# Table of electron affinity, ionisation energy and minimum direct gap for films that contain oxygen

For 10 films that contain oxygen, the table gives the electron affinity, ionisation energy and minimum direct gap, all calculated in SIESTA at the WC level. The structures used here come from an earlier relaxation with PBE.

```
crystal           crystal structure    film  electron affinity (eV)  ionisation energy (eV)  minimum direct gap (eV)
NaNbO3(10-11)                   R-3  17.9 Å                    2.57                    6.33                      3.9
Ge2N2O(010)                  Cmc2_1   8.8 Å                    5.03                    6.55                      1.5
Li2TaNbO6(11-20)                R-3   5.2 Å                    3.09                    6.61                      3.5
SiGeO4(100)                    Cmmm  15.3 Å                    5.63                    7.96                      2.3
NaCuO2(010)                    C2/m   8.3 Å                    3.53                    4.02                      0.5
HfO2(100)                  P4_2/nmc  10.8 Å                    2.06                    5.76                      3.7
LaNbSi2O8(100)                I-4m2   3.5 Å                    5.49                    6.63                      1.1
LaYO3(11-20)                   P3m1   3.8 Å                    0.89                    4.28                      3.6
ZnSnO3(0001)                    R-3   9.5 Å                    4.83                    6.77                      2.0
Sr2TiSnO6(100)                 I4/m   5.7 Å                    2.21                    5.20                      3.1
```

On the whole, a larger electron affinity goes along with a higher ionisation energy in this table. NaCuO2(010) doesn't follow this tendency: its electron affinity is larger than that of HfO2(100) (3.53 eV against 2.06 eV), yet its ionisation energy is lower (4.02 eV against 5.76 eV). At 7.96 eV, the ionisation energy of SiGeO4(100) is the highest ionisation energy here. The lowest ionisation energy is that of NaCuO2(010), at 4.02 eV.